VASP 6.6.1 was used with r2SCAN to calculate the volume per atom and formation energy of 12 crystals that contain sodium. The table gives the results. The column of mean atomic mass is not output of the calculations. It is taken from the formula.

```
crystal     structure  mean atomic mass (u)  volume per atom (Å³)  formation energy (eV/atom)
NaHO           P2_1/m                  13.3                10.232                     -1.4566
NaClO4          F-43m                  20.4                15.901                     -0.5209
KNaBeF4          P6_3                  21.0                15.019                     -3.2553
NaNbO3         P4/mbm                  32.8                11.863                     -2.7847
Rb3NaH4          Fmm2                  35.4                24.281                     -0.2264
Na6ZnSe2S2     Cmc2_1                  38.7                22.574                     -1.2375
Na6B2Se5S          P1                  41.9                22.964                     -1.0008
NaSnN          P6_3mc                  51.9                17.415                     -0.2122
NaSbS2           C2/c                  52.2                24.106                     -0.8183
KNa3Ag8S6          Cm                  64.6                20.948                     -0.5440
Na9Pb4           Cmcm                  79.7                29.015                     -0.2493
Na2Tl          P6/mmm                  83.5                27.033                     -0.0969
```

The mean atomic mass tends to follow the volume per atom. It is mostly higher where the volume per atom is larger. Check Rb3NaH4 and KNa3Ag8S6 for yourself. Rb3NaH4 has the larger volume per atom (24.281 Å³, against 20.948 Å³ for KNa3Ag8S6), yet its mean atomic mass (35.4 u) is lower than that of KNa3Ag8S6 (64.6 u). NaClO4 and NaNbO3 form another exception. NaClO4 has the larger volume per atom, 15.901 Å³ against 11.863 Å³. Its mean atomic mass is nonetheless lower, 20.4 u against 32.8 u. Of the crystals listed, 3 contain oxygen. Their volume per atom averages 12.665 Å³, against 22.595 Å³ for the others. In volume per atom, Na9Pb4 leads the table with 29.015 Å³. NaHO comes last with 10.232 Å³.